The table below lists the calculated volume per atom and formation energy of 20 crystals that contain copper. All values were obtained with SevenNet-0+D3(BJ) in SevenNet.

<table>
<tr><th>crystal</th><th>volume per atom (Å³)</th><th>formation energy (eV/atom)</th></tr>
<tr><td>Cu2WP2Cl2 (Fmm2)</td><td>21.9</td><td>-0.0669</td></tr>
<tr><td>VCu3Te4 (P-43m)</td><td>24.0</td><td>-0.1361</td></tr>
<tr><td>CuBSe2 (I-42d)</td><td>16.6</td><td>-0.1422</td></tr>
<tr><td>CuAuICl (Pmm2)</td><td>22.9</td><td>-0.1835</td></tr>
<tr><td>KNa4CuSb2 (R-3m)</td><td>26.3</td><td>-0.3616</td></tr>
<tr><td>CuAgCl2 (P-4m2)</td><td>22.1</td><td>-0.4618</td></tr>
<tr><td>CuBS2 (I-42d)</td><td>13.7</td><td>-0.4645</td></tr>
<tr><td>In2CuAgS4 (Ama2)</td><td>22.6</td><td>-0.4703</td></tr>
<tr><td>CuInS2 (Ama2)</td><td>20.8</td><td>-0.5193</td></tr>
<tr><td>CuCl2 (C2/m)</td><td>21.5</td><td>-0.5855</td></tr>
<tr><td>Cu2BiSbO4 (P2_1/m)</td><td>13.8</td><td>-0.7985</td></tr>
<tr><td>GaInCu2O4 (Pmma)</td><td>12.6</td><td>-1.2516</td></tr>
<tr><td>ScCuS2 (P3m1)</td><td>17.6</td><td>-1.4113</td></tr>
<tr><td>AlInCu2O4 (Imm2)</td><td>12.0</td><td>-1.5903</td></tr>
<tr><td>AlInCu2O4 (C2/m)</td><td>12.0</td><td>-1.5953</td></tr>
<tr><td>ScGa2Cu3O6 (C2/m)</td><td>11.7</td><td>-1.7076</td></tr>
<tr><td>Y2InCu3O6 (C2/m)</td><td>14.9</td><td>-1.9710</td></tr>
<tr><td>BaSrCuO3 (Imm2)</td><td>15.9</td><td>-2.1069</td></tr>
<tr><td>LiTa2CuO6 (R3)</td><td>10.9</td><td>-2.4128</td></tr>
<tr><td>LiLa4CuO8 (Cmmm)</td><td>12.9</td><td>-2.8956</td></tr>
</table>

There is a general tendency for the volume per atom to be larger where the formation energy is higher. The tendency does not hold everywhere. For CuBSe2, the formation energy is -0.1422 eV/atom, above the -0.4703 eV/atom of In2CuAgS4, but the volume per atom of CuBSe2, 16.6 Å³, is smaller than that of In2CuAgS4, 22.6 Å³. One more counterexample is found in CuBS2 and ScCuS2. Even though CuBS2 has the higher formation energy of the two (-0.4645 eV/atom versus -1.4113 eV/atom), the volume per atom of CuBS2 is smaller, at 13.7 Å³ compared with 17.6 Å³. CuBS2 and In2CuAgS4 have nearly the same formation energy, -0.4645 eV/atom and -0.4703 eV/atom, but clearly different volumes per atom: 13.7 Å³ and 22.6 Å³. Among these crystals, KNa4CuSb2 has the largest volume per atom, at 26.3 Å³, and LiTa2CuO6 the smallest, at 10.9 Å³.